Crystals of space group Imm2 that contain selenium: calculated formation energy and mean nearest-neighbour distance

Listed below are the calculated formation energy and mean nearest-neighbour distance of 17 crystals of space group Imm2 that contain selenium. The calculations were done with rev-vdW-DF2 in CP2K 2026.2. The column with the mean atomic mass contains no calculated values. These follow from the formula of each crystal.

| crystal | formation energy (eV/atom) | mean nearest-neighbour distance (Å) | mean atomic mass (u) |
|---|---|---|---|
| VW3Se2S6 | -0.91 | 2.4181 | 79.40 |
| TiW3Se2S6 | -0.96 | 2.4389 | 79.14 |
| W3MoSe2S6 | -0.90 | 2.4395 | 83.15 |
| TaW3Se2S6 | -0.96 | 2.4475 | 90.23 |
| ZrW3Se2S6 | -0.97 | 2.4620 | 82.75 |
| Zn3TeSeS | -0.62 | 2.4667 | 72.46 |
| Ta2WMoSe8 | -0.70 | 2.5805 | 106.12 |
| Nb2WMoSe8 | -0.71 | 2.5868 | 91.45 |
| Cd3TeSeS | -0.52 | 2.6626 | 95.98 |
| Hg3TeSeS | -0.11 | 2.6915 | 140.07 |
| Sc2GeTe2Se2 | -1.02 | 2.7219 | 82.24 |
| GeSb2Te2Se2 | -0.07 | 2.7471 | 104.18 |
| GeBi2Te2Se2 | -0.12 | 2.8067 | 129.10 |
| SbAsTe2Se | -0.02 | 2.9695 | 106.17 |
| GaSbTe2Se | -0.15 | 2.9734 | 105.13 |
| InSbTe2Se | -0.19 | 3.0580 | 114.15 |
| BiSbTe2Se | -0.09 | 3.0949 | 132.98 |

Of all entries, SbAsTe2Se shows the highest formation energy, at -0.02 eV/atom, while Sc2GeTe2Se2 shows the lowest formation energy, at -1.02 eV/atom. In most cases, a higher mean atomic mass goes together with a higher formation energy. TaW3Se2S6 is an exception to this trend: its mean atomic mass is higher than that of Zn3TeSeS (90.23 u against 72.46 u), yet its formation energy is lower (-0.96 eV/atom against -0.62 eV/atom). The tendency is broken again by InSbTe2Se and GeSb2Te2Se2. For InSbTe2Se we find a higher mean atomic mass than for GeSb2Te2Se2, namely 114.15 u against 104.18 u, and yet a formation energy of -0.19 eV/atom, which is lower than the -0.07 eV/atom found for GeSb2Te2Se2. For the 5 crystals that contain antimony, the mean formation energy comes to -0.10 eV/atom. The other crystals give a mean of -0.71 eV/atom.